Here are 7 crystals that contain carbon with their effective electron mass, formation energy, band gap and density. The values come from PBEsol calculations run in the unnamed plane-wave code.

| crystal | electron mass (mₑ) | formation energy (eV/atom) | band gap (eV) | density (g/cm³) |
|---|---|---|---|---|
| Li4HfCO6 (C2) | 1.6 | −2.2348 | 4.332 | 4.06 |
| Li4ZrCO6 (C2) | 1.5 | −2.2279 | 4.325 | 2.91 |
| Li4GeCO6 (C2) | 1.3 | −1.9069 | 4.206 | 2.95 |
| Lu2C2O7 (C2/m) | 0.9 | −2.2037 | 4.028 | 7.10 |
| HfSi4CN8 (Pm) | 0.7 | −0.7237 | 1.681 | 4.59 |
| SnC2O6 (C222) | 0.6 | −0.8926 | 2.344 | 3.67 |
| RbSeCF3 (P2_1/c) | 0.5 | −1.4746 | 3.681 | 2.96 |

The largest effective electron mass here belongs to Li4HfCO6, at 1.6 mₑ. The smallest effective electron mass belongs to RbSeCF3, at 0.5 mₑ. Going up in effective electron mass, the band gap mostly goes up as well: a larger effective electron mass tends to come with a larger band gap.

HfSi4CN8 doesn't fit that tendency. Its effective electron mass is larger than that of RbSeCF3 (0.7 mₑ against 0.5 mₑ), yet its band gap is smaller (1.681 eV against 3.681 eV). Split the table by whether the crystals contain lithium: the 3 that do average 1.5 mₑ in effective electron mass, the others 0.7 mₑ.